Table of volume per atom and transverse speed of sound for crystals of space group P4/mmm

Here we look at 19 crystals of space group P4/mmm. Their volume per atom and transverse speed of sound were calculated with PBEsol in the unnamed code and are given in the table.

```
crystal    volume per atom (Å³)  transverse speed of sound (km/s)
Ba2InSbO6                  14.3                               3.4
ZrVB2                      11.9                               4.5
In4CoPd                    20.2                               2.0
Ba2NbBiO6                  15.6                               2.9
AgRu3                      14.2                               3.1
Ta5Mo3                     16.6                               2.1
Ba2ScSbO6                  13.8                               3.8
Ta3AlRu2                   16.0                               2.5
Fe5Ni4Pt                   11.4                               3.2
In2Co                      18.8                               2.5
TiNbAl2                    16.1                               3.7
TiAlPt2                    14.6                               2.5
HfTi3C4                    10.5                               5.1
Zr2TiNbN4                  10.9                               4.8
PbSnS2                     24.8                               2.2
Th2AsP                     22.5                               2.2
NbMo3                      15.8                               3.3
ZrAg                       18.9                               2.0
Ba2HfTiO6                  13.5                               3.9
```

- Crystals with a larger volume per atom mostly have a lower transverse speed of sound.
- Not every pair fits. TiNbAl2 has a volume per atom of 16.1 Å³ and AgRu3 one of 14.2 Å³, so the volume per atom of TiNbAl2 is larger, but the transverse speed of sound of TiNbAl2 is higher: 3.7 km/s, compared with 3.1 km/s for AgRu3.
- Likewise, Ba2ScSbO6 has a larger volume per atom than Fe5Ni4Pt (13.8 Å³ and 11.4 Å³, respectively), while its transverse speed of sound is higher (3.8 km/s against 3.2 km/s).
- If we split the table, the 5 crystals that contain titanium come to a mean transverse speed of sound of 4.0 km/s, compared with 2.8 km/s for the others.